The table below lists the effective electron mass and band gap of 7 crystals with the cubic perovskite structure, calculated with LDA (VWN) in FLEUR MaX-R8.1. These calculations start from structures that had already been relaxed with PBE. Unlike the other columns, the mean atomic mass requires no calculation, as it is fixed by the formula.

| crystal | mean atomic mass (u) | electron mass (mₑ) | band gap (eV) |
|---|---|---|---|
| KVH3 | 19 | 0.99 | 1.2 |
| LiCdF3 | 35 | 0.48 | 2.4 |
| CsSnBr3 | 98 | 0.13 | 0.6 |
| CaZrO3 | 36 | 0.51 | 3.2 |
| CaSnO3 | 41 | 0.20 | 1.2 |
| CaTiO3 | 27 | 0.51 | 1.8 |
| CsPbBr3 | 116 | 0.21 | 1.6 |

As a rule, though not in every case, the mean atomic mass is lower where the effective electron mass is larger. Compare CaZrO3 with LiCdF3: the former has the larger effective electron mass, at 0.51 mₑ against 0.48 mₑ, but its mean atomic mass of 36 u is higher than the 35 u of LiCdF3. The largest effective electron mass in the table belongs to KVH3, at 0.99 mₑ, and the smallest to CsSnBr3, at 0.13 mₑ.

As is usual for LDA (VWN), the band gaps here are likely to be smaller than those measured.